### A table of maximum atomic spin moment and gap between filled and empty levels for bromine vacancies

The table below lists the maximum atomic spin moment and gap between filled and empty levels of 10 bromine vacancies, all calculated with PBE in GPAW 26.7.0.

| crystal | crystal structure | defect | max. spin moment of an atom (μB) | gap between filled and empty levels (eV) |
|---|---|---|---|---|
| CsKPdBr4 | Pmmm | Br vacancy, cell of 27 atoms | 0.58 | 0.377 |
| Cs3BiSbBr9 | P3m1 | Br vacancy (next to 1 Sb), cell of 27 atoms | 0.30 | 0.539 |
| BeBr2 | P3_121 | Br vacancy, cell of 26 atoms | 0.12 | 0.725 |
| CdBr2 | – | Br vacancy, sheet, cell of 35 atoms | 0.05 | 0.184 |
| SrBr2 | Pnma | Br vacancy (3-fold site), cell of 23 atoms | 0.03 | 0.242 |
| NaLiBrCl | R3m | Br vacancy, cell of 27 atoms | 0.02 | 0.246 |
| BaBrCl | P4/nmm | Br vacancy, cell of 23 atoms | 0.02 | 0.270 |
| Li4BrCl3 | Cmmm | Br vacancy, cell of 31 atoms | 0.01 | 0.631 |
| LiBr | I4/mmm | Br vacancy, +2% biaxial strain in the (001) plane, cell of 31 atoms | 0.01 | 0.544 |
| K3BrCl2 | P-3m1 | Br vacancy, cell of 35 atoms | 0.01 | 0.057 |

No clear pattern connects maximum atomic spin moment with gap between filled and empty levels across the table. A mean maximum atomic spin moment of 0.01 μB applies to the 4 crystals that contain chlorine, against 0.18 μB for all other entries.